Below are the maximum shift of a host atom, maximum atomic spin moment, maximum gap near the Fermi level and defect formation energy of 6 point defects in crystals that contain silicon. The values are results of PBE calculations carried out with VASP 6.6.1.

```json
[
  {"crystal": "Si2CN4", "crystal structure": "Aea2", "defect": "H interstitial, cell of 29 atoms", "max. shift of a host atom (Å)": 0.263, "max. spin moment of an atom (μB)": 0.29, "max. gap near the Fermi level (eV)": 2.456, "defect formation energy (eV)": 2.712},
  {"crystal": "SiSn3O8", "crystal structure": "C2/m", "defect": "Sn vacancy (site 1 of 2), cell of 35 atoms", "max. shift of a host atom (Å)": 0.383, "max. spin moment of an atom (μB)": 0.55, "max. gap near the Fermi level (eV)": 0.877, "defect formation energy (eV)": 10.030},
  {"crystal": "Si3GeSn2N8", "crystal structure": "Pm", "defect": "H interstitial, cell of 29 atoms", "max. shift of a host atom (Å)": 0.494, "max. spin moment of an atom (μB)": 0.14, "max. gap near the Fermi level (eV)": 0.535, "defect formation energy (eV)": 0.438},
  {"crystal": "VInSi2O8", "crystal structure": "I-4m2", "defect": "Si vacancy (site 1 of 2), cell of 35 atoms", "max. shift of a host atom (Å)": 0.700, "max. spin moment of an atom (μB)": 0.96, "max. gap near the Fermi level (eV)": 0.686, "defect formation energy (eV)": 10.844},
  {"crystal": "ZrSiO4", "crystal structure": "F-43m", "defect": "Si vacancy, cell of 23 atoms", "max. shift of a host atom (Å)": 0.952, "max. spin moment of an atom (μB)": 0.42, "max. gap near the Fermi level (eV)": 2.958, "defect formation energy (eV)": 14.870},
  {"crystal": "ScInSi2O7", "crystal structure": "C2", "defect": "Si vacancy, cell of 32 atoms", "max. shift of a host atom (Å)": 1.247, "max. spin moment of an atom (μB)": 0.72, "max. gap near the Fermi level (eV)": 2.739, "defect formation energy (eV)": 14.716}
]
```

The defect formation energy ranges from 0.438 eV for the H interstitial in Si3GeSn2N8 to 14.870 eV for the Si vacancy in ZrSiO4. A larger maximum shift of a host atom usually goes together with a higher defect formation energy in this table. The H interstitial in Si3GeSn2N8 has a larger maximum shift of a host atom than the H interstitial in Si2CN4 (0.494 Å against 0.263 Å), but its defect formation energy is lower (0.438 eV against 2.712 eV).

Here the defects carry no charge, and the energies are calculated for atoms exchanged with the pure elements.